This table lists the Fermi velocities of 12 crystals that contain nitrogen, as calculated with rev-vdW-DF2 in VASP. The mean atomic mass is not a calculated result but follows from the formula.

```
crystal  structure  mean Fermi velocity (×10⁵ m/s)  mean atomic mass (u)
In2PN        P-3m1                             6.7                    69
CuN2      fluorite                             6.5                    31
TiWCN          R3m                             6.0                    64
VPbAsN        P3m1                             5.4                    87
NbMoN2      P4/mmm                             5.3                    54
MoN         I4/mmm                             4.8                    55
MoN           C2/m                             4.6                    55
Ca2N          R-3m                             4.5                    31
Sr2N          R-3m                             4.5                    63
SnPbNF        Pmm2                             4.2                    90
CoN2     CdI2 type                             3.2                    29
Ba2N          R-3m                             2.8                    96
```

Fermi velocity ranges from 2.8 ×10⁵ m/s for Ba2N to 6.7 ×10⁵ m/s for In2PN. Across the table, knowing the Fermi velocity of a crystal says little about its mean atomic mass. For VPbAsN, Fermi velocity is 5.4 ×10⁵ m/s and mean atomic mass is 87 u. For NbMoN2, Fermi velocity is nearly the same at 5.3 ×10⁵ m/s, while mean atomic mass is clearly different at 54 u.